## Results for crystals that contain oxygen: volume per atom, band gap and density

We calculate the volume per atom, band gap and density of 18 crystals that contain oxygen with LDA, using VASP 6.6.1, and collect the results in the table below. We take the mean atomic mass directly from the formula, not from the calculations.

\begin{tabular}{lrrrrr}
\hline
crystal & structure & volume per atom (Å³) & mean atomic mass (u) & band gap (eV) & density (g/cm³) \\
\hline
CsMgBiO3 & Cm & 21.4 & 69 & 2.61 & 5.4 \\
CaO & rock salt & 13.1 & 28 & 3.43 & 3.5 \\
PbO & P4/nmm & 18.9 & 112 & 1.03 & 9.8 \\
BiBrO & P4/nmm & 19.8 & 102 & 2.02 & 8.5 \\
EuO & rock salt & 14.7 & 84 & 0.00 & 9.5 \\
BiClO & P4/nmm & 17.7 & 87 & 2.57 & 8.1 \\
LaRuPO & P4/nmm & 16.5 & 72 & 0.00 & 7.2 \\
Rb2O3 & I-43d & 17.6 & 44 & 0.00 & 4.1 \\
ZrO2 & fluorite & 10.6 & 41 & 3.33 & 6.4 \\
MnO & R-3m & 9.9 & 35 & 0.49 & 6.0 \\
Si16O & P1 & 18.8 & 27 & 0.33 & 2.4 \\
PbO & Pbcm & 18.2 & 112 & 2.00 & 10.2 \\
Cu3O2 & I4/mmm & 11.0 & 45 & 0.00 & 6.7 \\
SnO2 & Pnnm & 11.9 & 50 & 1.09 & 7.0 \\
MnO2 & P6\_3/mmc & 11.0 & 29 & 0.18 & 4.4 \\
Ba2IrO6F & Fm-3m & 12.5 & 58 & 0.00 & 7.7 \\
SnO2 & R3m & 12.1 & 50 & 1.45 & 6.9 \\
AgO & zinc blende & 14.6 & 62 & 0.00 & 7.1 \\
\hline
\end{tabular}

We find no clear connection between the volume per atom and the band gap here. The mean band gap is 2.40 eV among the 3 crystals that contain bismuth and 0.89 eV among the others. The volume per atom barely separates BiClO (17.7 Å³) from Rb2O3 (17.6 Å³), while the band gap does: 2.57 eV against 0.00 eV. Calculations of this kind leave open whether each crystal can actually be made, and some of the crystals exist only on paper.